We calculated the Debye temperature, Young's modulus and elastic constant C13 of 9 crystals of three elements. The method was SevenNet-0. The program was SevenNet 0.13.0. The results are collected in the table below.

| crystal | structure | elastic Debye temperature (K) | Young's modulus (GPa) | C13 (GPa) |
|---|---|---|---|---|
| HfVO4 | R-3m | 495.4 | 223.18 | 207 |
| CoNiPt | P4/nmm | 299.7 | 164.19 | 235 |
| ZrVN2 | P-6m2 | 561.6 | 245.31 | 189 |
| Ni2RhMo | P3m1 | 324.1 | 144.46 | 176 |
| MgAuSn | P6_3mc | 118.1 | 23.11 | 44 |
| Fe2NiPt | R-3m | 262.9 | 110.22 | 143 |
| ZnNiAg | P-62m | 196.3 | 50.62 | 107 |
| MgHgBi | P4/nmm | 87.4 | 15.37 | 38 |
| Zr3NbO8 | R-3m | 565.1 | 232.27 | 179 |

The elastic constant C13 and the Young's modulus tend to move together. Where the elastic constant C13 is higher, the Young's modulus is usually higher too. A few crystals may not follow this. Take CoNiPt and ZrVN2 as a counterexample. Their elastic constant C13 values are 235 GPa and 189 GPa. Their Young's modulus values are 164.19 GPa and 245.31 GPa. So CoNiPt has the higher elastic constant C13, but its Young's modulus is lower. The elastic constant C13 is highest for CoNiPt. Its value is 235 GPa. The elastic constant C13 is lowest for MgHgBi. Its value is 38 GPa.